# Calculated volume per atom and density of crystals of space group P-3m1

Below are 12 crystals of space group P-3m1. Their volume per atom and density come from calculations with SevenNet-0 in SevenNet 0.13.0. The mean atomic mass is not a calculated result. It follows from the formula.

| crystal | volume per atom (Å³) | mean atomic mass (u) | density (g/cm³) |
|---|---|---|---|
| Dy2O3 | 13.8 | 75 | 8.982 |
| ZnPtSi2 | 17.0 | 79 | 7.736 |
| Gd2SeO2 | 18.3 | 85 | 7.716 |
| NbCr2C3 | 9.4 | 39 | 6.832 |
| Ba3Nb2CdO9 | 15.2 | 57 | 6.217 |
| CaCu2Te2 | 24.5 | 84 | 5.717 |
| SrZn2Sb2 | 28.0 | 92 | 5.473 |
| Al5InN6 | 9.0 | 28 | 5.109 |
| MgCu2SiO4 | 10.9 | 30 | 4.641 |
| Mg3SO2 | 12.2 | 23 | 3.107 |
| HfTiO4 | 27.4 | 48 | 2.933 |
| Li5Al4 | 16.1 | 16 | 1.635 |

Of all the crystals, SrZn2Sb2 has the largest volume per atom (28.0 Å³). Al5InN6 has the smallest volume per atom (9.0 Å³). Crystals with a larger volume per atom mostly have a higher mean atomic mass as well. This is a trend, not a strict rule. The trend does not hold for Li5Al4 and NbCr2C3. Li5Al4 has a volume per atom of 16.1 Å³ and NbCr2C3 one of 9.4 Å³. Still, the mean atomic mass of Li5Al4 is lower: 16 u against 39 u.